**Formation energy and Young's modulus for a set of crystals of space group P3m1 that contain ruthenium**

Each of the 10 crystals of space group P3m1 that contain ruthenium below was calculated with PET-OMat-S in UPET, and the table gives the resulting formation energy and Young's modulus.

| crystal | formation energy (eV/atom) | Young's modulus (GPa) |
|---|---|---|
| CoPtRuSi6 | -0.402 | 107 |
| CoPdRuSi6 | -0.325 | 111 |
| Co6Cu5Ru3 | 0.143 | 213 |
| RuWN2 | 0.060 | 149 |
| RuRe | -0.056 | 405 |
| CoNiRuSi6 | -0.371 | 109 |
| CuAgRu | 0.330 | 160 |
| TiNbRuN3 | -0.711 | 228 |
| Al3CoNiRu | -0.646 | 226 |
| Al4Ni2Ru2Mo | -0.067 | 48 |

The formation energy ranges from -0.711 eV/atom for TiNbRuN3 up to 0.330 eV/atom for CuAgRu. Sorted by formation energy, the crystals show no clear pattern in their Young's moduli. Replacing one element by the next heavier one of its group changes the formation energy in both directions: CoNiRuSi6 -0.371 eV/atom, CoPdRuSi6 -0.325 eV/atom, CoPtRuSi6 -0.402 eV/atom.